Results for point defects in crystals that contain vanadium: distance to the site's neighbours and change in volume per atom

Calculated distance to the site's neighbours and change in volume per atom for 17 point defects in crystals that contain vanadium are given in the table. The calculations used PBEsol as implemented in GPAW.

| crystal | crystal structure | defect | mean distance to neighbours (Å) | change in volume (%) |
|---|---|---|---|---|
| HfV2 | cubic Laves | Sc-doped, cell of 24 atoms | 3.1140 | 1.0 |
| VGe3 | Pm-3n | 12.5% Hf | 2.9163 | 2.0 |
| V2AlC | P6_3/mmc | Hg-doped, cell of 32 atoms | 2.8428 | 1.7 |
| VCu3Se4 | P-43m | Pb-doped, cell of 32 atoms | 2.7986 | 7.7 |
| V3Ge | Pm-3n | 12.5% As | 2.6258 | −0.2 |
| VCuSeS | Pmm2 | 12.5% Cd | 2.5581 | 1.1 |
| Ca3VAs2C | P-6m2 | Sb-doped, cell of 28 atoms | 2.5327 | 3.7 |
| TaVP2 | C2 | 16.7% Fe | 2.4132 | −0.4 |
| VAlSe4 | I-4 | Mo-doped, cell of 30 atoms | 2.3366 | 1.2 |
| TiVRuC | P-3m1 | Se-doped, cell of 32 atoms | 2.3003 | 3.7 |
| TaNbVC3 | P3m1 | Zr-doped, cell of 24 atoms | 2.2542 | 1.2 |
| VCu3S4 | I-42m | Mo-doped, cell of 32 atoms | 2.2421 | 0.6 |
| VC | rock salt | Ta-doped, cell of 32 atoms | 2.1270 | 1.9 |
| NbVMoO8 | Cm | 12.5% F | 2.0943 | 1.2 |
| VAlC2 | P6_3mc | 6.25% N | 1.9556 | −0.8 |
| V3Al3N8 | R3 | 12.5% C | 1.9066 | 2.4 |
| VMoO5 | P4/n | 10% N | 1.5820 | −1.1 |

Of the crystals listed, Pb-doped VCu3Se4 has the largest change in volume per atom, at 7.7 %, while VMoO5 with 10% N has the smallest, at −1.1 %. I see no clear relation between the change in volume per atom and the distance to the site's neighbours in this table. The 3 crystals that contain selenium have a mean change in volume per atom of 3.3 %, against 1.2 % for the others.